The 18 crystals of space group I4/mcm below are listed with their formation energy and volume per atom, computed by PBE in VASP. The column of mean atomic mass is obtained directly from the composition.

| crystal | mean atomic mass (u) | formation energy (eV/atom) | volume per atom (Å³) |
|---|---|---|---|
| CaRuO3 | 38 | −1.79 | 11.7 |
| V5Si2C | 40 | −0.44 | 11.9 |
| TbNi9Si4 | 57 | −0.59 | 12.3 |
| BaCo4Cu5Ge4 | 70 | −0.10 | 14.7 |
| TiSb2 | 97 | −0.39 | 21.9 |
| ZnSnSe2 | 86 | −0.03 | 23.0 |
| AlTlH4 | 39 | 0.12 | 12.1 |
| SrMnGa4Cu8 | 66 | −0.16 | 15.2 |
| In2Ag | 113 | −0.03 | 23.4 |
| SmCr4Ge2 | 72 | −0.08 | 16.4 |
| Pr5Cr2Sb | 116 | −0.04 | 29.2 |
| CsPbCl3 | 89 | −1.57 | 36.7 |
| DyCd2Fe4 | 87 | 0.16 | 17.6 |
| Sc4MnSi3 | 40 | −0.69 | 17.3 |
| Hf4NiBi2 | 170 | −0.27 | 22.6 |
| RbBa4Sb3O | 113 | −1.30 | 37.9 |
| Ca5CdFe2 | 53 | 0.10 | 29.2 |
| MnSi2 | 37 | −0.25 | 12.5 |

No crystal in the table exceeds RbBa4Sb3O in volume per atom (37.9 Å³), and none falls below CaRuO3 (11.7 Å³). The table shows a broad positive relation between volume per atom and mean atomic mass: a larger volume per atom usually accompanies a higher mean atomic mass.

A deviation: Ca5CdFe2 has volume per atom 29.2 Å³ and mean atomic mass 53 u, while DyCd2Fe4 has volume per atom 17.6 Å³ and mean atomic mass 87 u. Although the volume per atom of Ca5CdFe2 is larger, its mean atomic mass is lower. Mean volume per atom: 29.7 Å³ for the 3 crystals that contain antimony, 18.4 Å³ for the rest. Similar volume per atom does not imply similar mean atomic mass: ZnSnSe2 and Hf4NiBi2 have values of volume per atom of 23.0 Å³ and 22.6 Å³, yet values of mean atomic mass of 86 u and 170 u.

With PBE, volumes tend to come out slightly too large, and densities slightly too low.